All 6 crystals of space group P-3m1 in the table were run with PBEsol in Quantum ESPRESSO, and the columns give minimum direct gap, mean nearest-neighbour distance, effective hole mass and formation energy.

| crystal | minimum direct gap (eV) | mean nearest-neighbour distance (Å) | hole mass (mₑ) | formation energy (eV/atom) |
|---|---|---|---|---|
| ScAl3O6 | 4.208 | 1.89 | 0.8 | -3.15 |
| LaYO3 | 3.878 | 2.33 | 7.8 | -3.53 |
| Li2AlGaO4 | 3.253 | 1.81 | 1.3 | -2.21 |
| BaMgAg2P2O8 | 2.915 | 1.79 | 1.6 | -2.15 |
| BaCa2S3 | 2.436 | 2.90 | 0.5 | -2.16 |
| CaZn2N2 | 0.795 | 2.15 | 0.3 | -0.50 |

Mostly, the crystals with a higher formation energy show a smaller minimum direct gap. An exception shows up with ScAl3O6, whose formation energy of -3.15 eV/atom is higher than that of LaYO3 (-3.53 eV/atom). Its minimum direct gap, 4.208 eV, is nonetheless larger than the 3.878 eV of LaYO3.